**Surface energy, mean nearest-neighbour distance and work function of films with (11-20) faces**

This table holds calculated values of surface energy, mean nearest-neighbour distance and work function for 7 films with (11-20) faces. The calculations used PBEsol and were run in VASP.

```
crystal         crystal structure   film  surface energy (J/m²)  mean nearest-neighbour distance (Å)  work function (eV)
Bi(11-20)                    R-3m  9.1 Å                    0.4                                3.027                4.01
CuAuSn2(11-20)              P-3m1  6.3 Å                    0.9                                2.648                4.44
PtRh(11-20)                  R-3m  8.2 Å                    2.5                                2.619                5.17
Ni2BiAs(11-20)              P-6m2  3.8 Å                    0.6                                2.359                4.12
ZrBeSi(11-20)            P6_3/mmc  9.3 Å                    2.6                                2.353                4.45
FeSe(11-20)             NiAs type  7.4 Å                    0.7                                2.343                4.65
WN2(11-20)               P6_3/mmc  8.7 Å                    3.7                                1.586                3.97
```

PtRh(11-20) reaches the largest work function in the table (5.17 eV), while WN2(11-20) has the smallest (3.97 eV). The work function and the surface energy show no clear relation in this table. Bi(11-20) and WN2(11-20) nearly match in work function (4.01 eV and 3.97 eV). In surface energy they are clearly apart, with 0.4 J/m² for Bi(11-20) and 3.7 J/m² for WN2(11-20).